I used VASP 6.6.1 with PBEsol to calculate the gap between filled and empty levels, change in volume per atom and distance to the site's neighbours of 12 cerium-doped crystals. The table collects the results.

```
crystal,crystal structure,defect,gap between filled and empty levels (eV),change in volume (%),mean distance to neighbours (Å)
BaTiO3,Amm2,"Ce-doped, cell of 30 atoms",0.000,-2.412,2.7204
Sc2AlInO6,R3,"Ce-doped, cell of 40 atoms",0.000,2.833,2.3036
Al3GaO6,R3,"Ce-doped, cell of 40 atoms",0.000,4.288,2.3173
Al3InO6,R3,"Ce-doped, cell of 40 atoms",0.000,6.039,2.2487
Sc2AlGaO6,R3,"Ce-doped, cell of 40 atoms",0.172,2.326,2.3380
Al2O3,R-3c,"Ce-doped, cell of 40 atoms",0.211,4.728,2.3053
Sn3N4,Fd-3m,"Ce-doped, cell of 28 atoms",0.228,2.339,2.3089
Si5GeN8,I-4,"Ce-doped, cell of 28 atoms",1.149,6.003,2.1952
Si7Ge5N16,P1,"Ce-doped, cell of 28 atoms",1.498,3.724,2.1697
Si2GeN4,Pm,"Ce-doped, cell of 28 atoms",1.569,5.899,2.1179
SrTiO3,cubic perovskite,"Ce-doped, cell of 40 atoms",1.805,5.231,2.1163
HfO2,P4_2/nmc,"Ce-doped, cell of 24 atoms",2.145,2.722,2.2579
```

For the crystals that contain aluminium, 5 in all, the gap between filled and empty levels averages 0.077 eV, while the others average 1.199 eV. As a rule, the distance to the site's neighbours falls as the gap between filled and empty levels rises in this table, though not in every case. I note Ce-doped Sn3N4 and Ce-doped Al3InO6 as one departure from the rule. The gap between filled and empty levels of Ce-doped Sn3N4 (0.228 eV) is larger than that of Ce-doped Al3InO6 (0.000 eV), and still its distance to the site's neighbours, 2.3089 Å, is larger than 2.2487 Å.